## Calculated maximum zone-centre phonon frequency without LO shift, effective electron mass and bulk modulus for crystals of four elements

For 6 crystals of four elements, the maximum zone-centre phonon frequency without LO shift, effective electron mass and bulk modulus given below were calculated with PBE using the unnamed plane-wave code.

```
crystal	structure	max. phonon at Γ, no LO shift (cm⁻¹)	electron mass (mₑ)	bulk modulus (GPa)
KYHf2O6	Fm-3m	867.3	0.54	165.0
Si4GePbN8	Pm	970.8	0.51	154.6
CaSn2PbO6	P4/mmm	749.0	0.23	147.1
Sr3MgNb2O9	P-3m1	815.2	0.70	135.2
Y2ScAlN4	P-42m	588.1	0.34	130.5
GaAgAsCl	I2_12_12_1	284.1	0.10	23.3
```

Of all entries, KYHf2O6 has the highest bulk modulus (165.0 GPa) and GaAgAsCl has the lowest (23.3 GPa). Comparing any two crystals, the one with the higher maximum zone-centre phonon frequency without LO shift usually has the higher bulk modulus too. Si4GePbN8 and KYHf2O6 go against this tendency: Si4GePbN8 has the higher maximum zone-centre phonon frequency without LO shift (970.8 cm⁻¹ against 867.3 cm⁻¹), yet its bulk modulus, 154.6 GPa, is lower than that of KYHf2O6, 165.0 GPa. Averaged over the 3 crystals that contain oxygen, the bulk modulus is 149.1 GPa. For the remaining crystals the mean is 102.8 GPa.